Crystals that contain indium: Fermi velocity and transverse speed of sound

Data: Fermi velocity and transverse speed of sound of 12 crystals that contain indium, each value calculated in VASP with PBEsol.

```
crystal,mean Fermi velocity (×10⁵ m/s),transverse speed of sound (km/s)
TiInFeCo (F-43m),2.2,3.3
Cr2In (I4/mmm),2.8,3.2
ZrInCu2 (Heusler),6.9,2.5
LuInCu2 (Heusler),7.3,2.1
YInAg2 (Heusler),7.3,1.8
InBAsP (R3m),7.3,3.0
GaInAs2 (R-3m),8.0,1.9
AgInTe2 (P4/mmm),8.2,1.8
InAs (rock salt),8.5,2.0
Li3In (Fm-3m),8.5,2.2
InCuGe (half-Heusler),9.2,0.6
InAgAu (half-Heusler),11.3,0.4
```

Crystals with a higher transverse speed of sound mostly have a lower Fermi velocity. An exception: Li3In, with a higher transverse speed of sound than YInAg2 (2.2 km/s against 1.8 km/s), has a Fermi velocity of 8.5 ×10⁵ m/s, which is higher than the 7.3 ×10⁵ m/s of YInAg2. Mean transverse speed of sound: 1.3 km/s for the 3 crystals that contain silver, 2.3 km/s for the rest.